## Crystals that contain nickel, calculated Drude plasma energy, formation energy and mean nearest-neighbour distance

For 6 crystals that contain nickel, the Drude plasma energy, formation energy and mean nearest-neighbour distance were calculated with r2SCAN, using the unnamed plane-wave code. The values are given in the table below. The values of the mean atomic mass follow directly from the chemical formula and are not calculated results.

```
crystal            Drude plasma energy (eV)  formation energy (eV/atom)  mean atomic mass (u)  mean nearest-neighbour distance (Å)
TiAl3Ni2 (P-3m1)                      4.449                       -0.52                  41.0                                 2.49
TiNi (Pmma)                           4.193                       -0.38                  53.3                                 2.52
Ni2Ir2SiGe (P4mm)                     3.467                       -0.31                 100.4                                 2.35
In3Ni2Cu (Cmmm)                       5.575                       -0.18                  87.6                                 2.62
NiRh2 (Immm)                          6.106                        0.05                  88.2                                 2.58
NiCu2Ag (P4mm)                        5.963                        0.14                  73.4                                 2.50
```

Crystals with a higher Drude plasma energy mostly have a higher formation energy as well. TiAl3Ni2 and Ni2Ir2SiGe run against this tendency. Although TiAl3Ni2 has the higher Drude plasma energy (4.449 eV, compared with 3.467 eV for Ni2Ir2SiGe), its formation energy of -0.52 eV/atom is lower than the -0.31 eV/atom of Ni2Ir2SiGe. NiRh2 is found to have the highest Drude plasma energy in the table (6.106 eV), while Ni2Ir2SiGe has the lowest (3.467 eV).